## Net spin moment per atom and formation energy of crystals of space group Immm

Here are the calculated net spin moment per atom and formation energy of 10 crystals of space group Immm. Method: PBEsol, run in GPAW. The column with mean atomic mass needs no calculation. The formula fixes it.

| crystal | net moment per atom (μB) | mean atomic mass (u) | formation energy (eV/atom) |
|---|---|---|---|
| Co4Rh | 1.5 | 67.7 | 0.0611 |
| Co2Ni2Rh | 1.1 | 67.6 | 0.0435 |
| Fe3Co | 2.3 | 56.6 | -0.0167 |
| Al3CoNiRh | 0.1 | 50.2 | -0.7408 |
| Hf3V2N5 | 0.3 | 70.7 | -1.5265 |
| NbV3O8 | 0.3 | 31.1 | -2.4728 |
| BaY2MnO5 | 0.5 | 50.0 | -2.8663 |
| Ti2TaNbO8 | 0.1 | 41.5 | -2.8895 |
| HfTiTa2O8 | 0.1 | 59.7 | -2.9700 |
| Ti3TaO8 | 0.0 | 37.7 | -3.0199 |

Co4Rh has the highest formation energy, at 0.0611 eV/atom. Ti3TaO8 has the lowest formation energy, at -3.0199 eV/atom. A larger net spin moment per atom tends to go with a higher formation energy. BaY2MnO5 is an exception. Its net spin moment per atom is larger than that of Al3CoNiRh (0.5 μB against 0.1 μB), but its formation energy is lower (-2.8663 eV/atom against -0.7408 eV/atom). Crystals that contain cobalt (4 of them) average -0.1632 eV/atom in formation energy, the rest -2.6242 eV/atom.